For 7 crystals that contain molybdenum, the band gaps were calculated with HSE06 using VASP. The results are given in the table. The calculations used crystal structures that had been relaxed with rev-vdW-DF2. Unlike the other columns, the mean atomic mass was derived from the formula.

| crystal | structure | mean atomic mass (u) | band gap (eV) |
|---|---|---|---|
| Mo5Se6S4 | P-3m1 | 72.12 | 0.00 |
| WMoTe4 | Pmma | 131.70 | 1.18 |
| MoO3 | Pnma | 35.99 | 2.99 |
| Mo2TeSeS2 | P3m1 | 77.10 | 0.85 |
| MoTeSe | P-6m2 | 100.84 | 0.74 |
| MoSn3Se8 | Pmm2 | 90.32 | 0.00 |
| Ti2MoSe4S2 | P3m1 | 63.52 | 0.00 |

For the 3 crystals that contain sulfur, the mean band gap is 0.28 eV. For the remaining crystals it is 1.23 eV. Within this table, the mean atomic mass cannot be inferred from the band gap. The two show no clear trend.